### Table of density and mean nearest-neighbour distance for crystals of space group P3m1

For 19 crystals of space group P3m1, the table reports the density and mean nearest-neighbour distance as calculated with SevenNet-l3i5 in SevenNet 0.13.0. The formula of each crystal fixes its mean atomic mass, so this column is not a calculated result.

<table>
<tr><th>crystal</th><th>density (g/cm³)</th><th>mean nearest-neighbour distance (Å)</th><th>mean atomic mass (u)</th></tr>
<tr><td>InNi2Au2Pd2Ge</td><td>11.68</td><td>2.61</td><td>114</td></tr>
<tr><td>InNiAg</td><td>9.23</td><td>2.62</td><td>94</td></tr>
<tr><td>CoCuAgPd</td><td>8.96</td><td>2.54</td><td>84</td></tr>
<tr><td>SiPbC2</td><td>7.57</td><td>2.03</td><td>65</td></tr>
<tr><td>ScBiO3</td><td>7.34</td><td>2.23</td><td>60</td></tr>
<tr><td>GaIn2SbN2</td><td>6.46</td><td>2.23</td><td>75</td></tr>
<tr><td>Cu3TeSe2</td><td>6.13</td><td>2.46</td><td>79</td></tr>
<tr><td>AlIn3N4</td><td>6.04</td><td>2.07</td><td>53</td></tr>
<tr><td>YAuSO</td><td>5.89</td><td>2.23</td><td>83</td></tr>
<tr><td>CdHgS2</td><td>5.86</td><td>2.58</td><td>94</td></tr>
<tr><td>HfSi5SnC5</td><td>5.20</td><td>1.97</td><td>41</td></tr>
<tr><td>Al5InN6</td><td>4.03</td><td>1.92</td><td>28</td></tr>
<tr><td>MnCdS2</td><td>3.97</td><td>2.46</td><td>58</td></tr>
<tr><td>Mg3CdO4</td><td>3.86</td><td>2.02</td><td>31</td></tr>
<tr><td>MgZnSeS</td><td>3.55</td><td>2.45</td><td>50</td></tr>
<tr><td>ScAl3B2N6</td><td>3.29</td><td>1.75</td><td>19</td></tr>
<tr><td>Li2ZnSi3</td><td>2.89</td><td>2.51</td><td>27</td></tr>
<tr><td>Al5GaP6</td><td>2.59</td><td>2.38</td><td>33</td></tr>
<tr><td>Si3CO8</td><td>2.03</td><td>1.51</td><td>19</td></tr>
</table>

The mean nearest-neighbour distance ranges from 1.51 Å for Si3CO8 to 2.62 Å for InNiAg. In most pairs of crystals, the one with the larger mean nearest-neighbour distance also has the higher mean atomic mass. Against the trend, the mean atomic mass of Li2ZnSi3 is lower than that of SiPbC2, 27 u against 65 u, although its mean nearest-neighbour distance is larger, 2.51 Å against 2.03 Å. The mean nearest-neighbour distance hardly differs between CoCuAgPd and Li2ZnSi3, at 2.54 Å and 2.51 Å, while the mean atomic mass differs clearly, at 84 u and 27 u.